I calculated the density and volume per atom of 13 crystals that contain selenium with revPBE+D4, using VASP 6.6.1, and collect the results in the table below. The mean atomic mass column requires no calculation, as it is determined by the formula of each crystal.

| crystal | density (g/cm³) | volume per atom (Å³) | mean atomic mass (u) |
|---|---|---|---|
| ZnSe (zinc blende) | 5.32 | 22.6 | 72 |
| TiSe2 (CdI2 type) | 5.51 | 20.7 | 69 |
| CdSe (zinc blende) | 5.55 | 28.6 | 96 |
| SnSe2 (CdI2 type) | 6.13 | 25.0 | 92 |
| SnSe (rock salt) | 6.21 | 26.4 | 99 |
| InSe (C2/m) | 6.29 | 25.6 | 97 |
| CdSe (rock salt) | 7.04 | 22.6 | 96 |
| MoSe2 (P6_3/mmc) | 7.25 | 19.4 | 85 |
| HgSe (zinc blende) | 7.87 | 29.5 | 140 |
| PbSe (rock salt) | 8.24 | 28.9 | 143 |
| TaSe2 (CdI2 type) | 8.89 | 21.1 | 113 |
| PbSe (CsCl type) | 9.21 | 25.8 | 143 |
| PtSe2 (CdI2 type) | 10.14 | 19.3 | 118 |

- Crystals with a higher mean atomic mass tend to have a higher density as well, although the trend is not strict.
- This does not hold for SnSe and MoSe2. Although SnSe has the higher mean atomic mass (99 u against 85 u), its density (6.21 g/cm³) is lower than that of MoSe2 (7.25 g/cm³).
- Although its atoms are heavier, SnSe is the less dense of the two. The reason is that they take up more room, with a volume per atom of 26.4 Å³ against 19.4 Å³ for MoSe2.
- The density increases steadily along the series ZnSe 5.32 g/cm³, CdSe (zinc blende) 5.55 g/cm³, HgSe 7.87 g/cm³, in which a single element moves down its group.
- At 10.14 g/cm³, the density of PtSe2 is the highest in the table. The lowest density, 5.32 g/cm³, belongs to ZnSe.